I ran optB88-vdW calculations in SIESTA for 10 films that contain niobium, and the table collects their work function and density of states near the Fermi level. I used structures that had already been relaxed with PBEsol.

```json
[
  {"crystal": "Ta2NbN3(10-10)", "crystal structure": "P-62m", "film": "4.5 Å", "work function (eV)": 4.52, "DOS within 0.2 eV of the Fermi level (states/eV per atom)": 1.0},
  {"crystal": "TiNbRu2(110)", "crystal structure": "Heusler", "film": "4.4 Å", "work function (eV)": 4.13, "DOS within 0.2 eV of the Fermi level (states/eV per atom)": 0.9},
  {"crystal": "TaNbAsP(010)", "crystal structure": "Imm2", "film": "8.5 Å", "work function (eV)": 4.52, "DOS within 0.2 eV of the Fermi level (states/eV per atom)": 0.7},
  {"crystal": "NbRuO4(100)", "crystal structure": "Cmmm", "film": "13.0 Å", "work function (eV)": 5.12, "DOS within 0.2 eV of the Fermi level (states/eV per atom)": 0.7},
  {"crystal": "HfNbN2(001)", "crystal structure": "Pmmn", "film": "5.3 Å", "work function (eV)": 3.19, "DOS within 0.2 eV of the Fermi level (states/eV per atom)": 0.6},
  {"crystal": "NbWSi3Ge(010)", "crystal structure": "Amm2", "film": "9.2 Å", "work function (eV)": 4.22, "DOS within 0.2 eV of the Fermi level (states/eV per atom)": 0.6},
  {"crystal": "Ta2NbGe6(001)", "crystal structure": "C222", "film": "20.3 Å", "work function (eV)": 4.37, "DOS within 0.2 eV of the Fermi level (states/eV per atom)": 0.6},
  {"crystal": "NbWO4(010)", "crystal structure": "Cmmm", "film": "3.5 Å", "work function (eV)": 5.18, "DOS within 0.2 eV of the Fermi level (states/eV per atom)": 0.5},
  {"crystal": "Nb2Te3(100)", "crystal structure": "C2/m", "film": "12.4 Å", "work function (eV)": 4.67, "DOS within 0.2 eV of the Fermi level (states/eV per atom)": 0.5},
  {"crystal": "NbNiSi(110)", "crystal structure": "half-Heusler", "film": "9.9 Å", "work function (eV)": 4.43, "DOS within 0.2 eV of the Fermi level (states/eV per atom)": 0.5}
]
```

I looked for a link between density of states near the Fermi level and work function here and did not find a clear one. Work function ranges from 3.19 eV for HfNbN2(001) up to 5.18 eV for NbWO4(010).